Here are 8 crystals that contain hafnium, each with its formation energy, mean nearest-neighbour distance and density. The numbers come from calculations with PBEsol, run in the unnamed code.

| crystal | structure | formation energy (eV/atom) | mean nearest-neighbour distance (Å) | density (g/cm³) |
|---|---|---|---|---|
| ThHfPd6 | P6_3/mmc | -0.89 | 2.81 | 13.012 |
| Hf2TaNbSi4 | Pmmm | -0.43 | 2.62 | 9.539 |
| HfCr2 | P6_3/mmc | -0.09 | 2.60 | 10.900 |
| Hf4Ti3IrSi8 | Pm | -0.77 | 2.51 | 8.568 |
| HfTiSi4 | C2/m | -0.65 | 2.51 | 6.281 |
| ZrHfN2 | P-6m2 | -1.87 | 2.26 | 10.656 |
| BaHfTi2O6 | P4/mmm | -2.82 | 2.06 | 7.244 |
| HfTi2O5 | Cm | -3.09 | 1.97 | 6.356 |

HfCr2 has the highest formation energy in the table. The lowest belongs to HfTi2O5. In most cases, the crystals with the higher formation energy also show the larger mean nearest-neighbour distance. The tendency does not hold for HfCr2 and ThHfPd6. Of the two, HfCr2 has the higher formation energy, at -0.09 eV/atom compared with -0.89 eV/atom. But its mean nearest-neighbour distance of 2.60 Å is smaller than the 2.81 Å of ThHfPd6. Split the table in two. The 3 crystals that contain silicon average -0.62 eV/atom in formation energy, and the remaining ones average -1.75 eV/atom.